### Point defects in crystals that contain aluminium: change in volume per atom, distance to the site's neighbours and maximum gap near the Fermi level

We run PBEsol calculations in the unnamed plane-wave code on 17 point defects in crystals that contain aluminium and collect their change in volume per atom, distance to the site's neighbours and maximum gap near the Fermi level in the table below.

| crystal | crystal structure | defect | change in volume (%) | mean distance to neighbours (Å) | max. gap near the Fermi level (eV) |
|---|---|---|---|---|---|
| Al5In3P8 | Cm | Ga-doped, cell of 32 atoms | −0.072 | 2.38 | 1.4 |
| AlGaInP3 | C2 | Si-doped, cell of 36 atoms | −0.478 | 2.29 | 1.3 |
| MgAl2O4 | spinel | Se-doped, cell of 56 atoms | 2.672 | 2.37 | 3.7 |
| AlInAsP | R3m | Si-doped, +3% biaxial strain in the (0001) plane, cell of 28 atoms | 0.372 | 2.53 | 0.8 |
| AlAgO2 | P6_3/mmc | 5.56% As | 1.493 | 2.09 | 0.9 |
| ScZnAlO4 | R3m | Si-doped, cell of 28 atoms | 0.406 | 1.76 | 3.0 |
| CaAl2O4 | P2_1/m | Na-doped, cell of 28 atoms | 0.240 | 2.48 | 5.2 |
| Al2Ga4P5N | C2 | 25% Ge | 1.255 | 2.31 | 0.3 |
| ScAlInN3 | P-3m1 | Pb-doped, cell of 48 atoms | 1.808 | 2.34 | 0.2 |
| TaNbAl2O8 | Cm | Cd-doped, cell of 36 atoms | 3.881 | 2.16 | 3.1 |
| Al6InSb7 | R3m | 14.3% Si | −3.380 | 2.53 | 0.7 |
| AlPO4 | I-4 | Ga-doped, −1% biaxial strain in the (001) plane, cell of 48 atoms | −0.107 | 1.82 | 5.6 |
| Al2GaInP4 | R3m | Cd-doped, cell of 32 atoms | 1.019 | 2.49 | 1.1 |
| AlHO2 | Pa-3 | P-doped, cell of 32 atoms | 12.164 | 1.73 | 2.3 |
| YAlAsP | Pmm2 | 10% Si | −0.982 | 2.33 | 0.3 |
| LaAlO3 | R-3c | K-doped, cell of 40 atoms | −0.161 | 2.75 | 3.9 |
| AlAs | wurtzite | O-doped, cell of 48 atoms | −2.589 | 2.07 | 0.5 |

Knowing the change in volume per atom of a crystal here tells us little about its maximum gap near the Fermi level.